The net spin moment per atom and formation energy shown for the following 7 crystals of space group P3m1 were obtained by calculation, with PBE as the method and Quantum ESPRESSO 7.5 as the code. Unlike the other columns, the mean atomic mass is taken from the formula, not calculated.

<table>
<tr><th>crystal</th><th>mean atomic mass (u)</th><th>net moment per atom (μB)</th><th>formation energy (eV/atom)</th></tr>
<tr><td>La3FeO6</td><td>56.86</td><td>0.5</td><td>−2.70</td></tr>
<tr><td>TaNb4CrN6</td><td>57.38</td><td>0.1</td><td>−1.00</td></tr>
<tr><td>Nb3Mo3CN5</td><td>54.05</td><td>0.0</td><td>−0.48</td></tr>
<tr><td>Hf3TaFe8</td><td>96.93</td><td>1.0</td><td>−0.29</td></tr>
<tr><td>CoNiPCl</td><td>46.01</td><td>0.5</td><td>−0.11</td></tr>
<tr><td>Co10NiCu</td><td>59.30</td><td>1.5</td><td>0.02</td></tr>
<tr><td>MnCoPd</td><td>73.43</td><td>1.9</td><td>0.10</td></tr>
</table>

The formation energy is highest for MnCoPd and lowest for La3FeO6, with values of 0.10 eV/atom and −2.70 eV/atom. In most cases, a crystal whose net spin moment per atom is larger also has a higher formation energy. Compare La3FeO6 with Nb3Mo3CN5: the net spin moment per atom is 0.5 μB for La3FeO6 and 0.0 μB for Nb3Mo3CN5, so La3FeO6 has the larger net spin moment per atom. Its formation energy, however, is lower, −2.70 eV/atom against −0.48 eV/atom. On average, the formation energy is 0.00 eV/atom for the 3 crystals that contain cobalt, and −1.12 eV/atom for the rest.

These results say nothing about whether each crystal can actually be made. Some are known only from calculations.